## Calculated band gaps of crystals that contain cadmium

For 6 crystals that contain cadmium, the band gaps were calculated with TM using VASP, and the results are collected in the table below. The crystal structures used in these calculations had previously been relaxed with PBEsol. The column for the mean atomic mass is derived from the formula of each crystal rather than from the calculations.

```
crystal                mean atomic mass (u)  band gap (eV)
Cd2Ge3 (C2/m)                         88.54           0.00
Cd2CuAg3Ge2Te8 (C2)                  111.13           0.00
Cd2Pb2Sb3P (C2)                      129.43           0.00
CdCu2SiTe4 (I-42m)                    97.25           0.60
ZnBe3Cd2Te3Se3 (P31m)                 78.08           1.64
MgCd2Se2S (Cmc2_1)                    73.19           1.69
```

A tendency can be observed for the mean atomic mass to be lower in crystals whose band gap is larger, though not without exceptions. Compared with Cd2Ge3, CdCu2SiTe4 has the larger band gap (0.60 eV against 0.00 eV) and nevertheless the higher mean atomic mass (97.25 u against 88.54 u), contrary to the tendency.